We ran HSE03 in VASP on 9 films that contain lead. What came out is the ionisation energy and minimum direct gap you see in the table. Structures first, then these numbers. The structures were relaxed with PBE.

| crystal | crystal structure | film | ionisation energy (eV) | minimum direct gap (eV) |
|---|---|---|---|---|
| Pb5TeS4(11-20) | R-3m | 4.3 Å | 5.1 | 2.08 |
| SnPbSeS(11-20) | R3m | 4.3 Å | 5.0 | 1.94 |
| SnPb2TeS2(11-20) | P3m1 | 4.3 Å | 4.9 | 1.88 |
| Pb2SeS(11-20) | R-3m | 8.6 Å | 5.1 | 1.77 |
| GePbSe2(110) | P4/mmm | 6.0 Å | 4.7 | 1.40 |
| SnPbSe2(11-20) | R-3m | 8.7 Å | 4.8 | 1.34 |
| Pb3TeSe2(100) | Immm | 9.6 Å | 4.9 | 1.13 |
| Pb3Te2S(10-10) | P-3m1 | 11.7 Å | 4.9 | 0.82 |
| Mg4SnPb(110) | – | 10 Å, Sn at the surface | 3.7 | 0.25 |

- Now group them. Crystals that contain sulfur: 5 of them, mean ionisation energy 5.0 eV. All the others: mean ionisation energy 4.5 eV.
- Put the ionisation energy next to the minimum direct gap. Mostly, when one goes up, so does the other.
- Here's an exception. The ionisation energy of Pb3Te2S(10-10), 4.9 eV, is higher than the 4.7 eV of GePbSe2(110). Even so, the minimum direct gap of Pb3Te2S(10-10) is smaller: 0.82 eV, where GePbSe2(110) has 1.40 eV.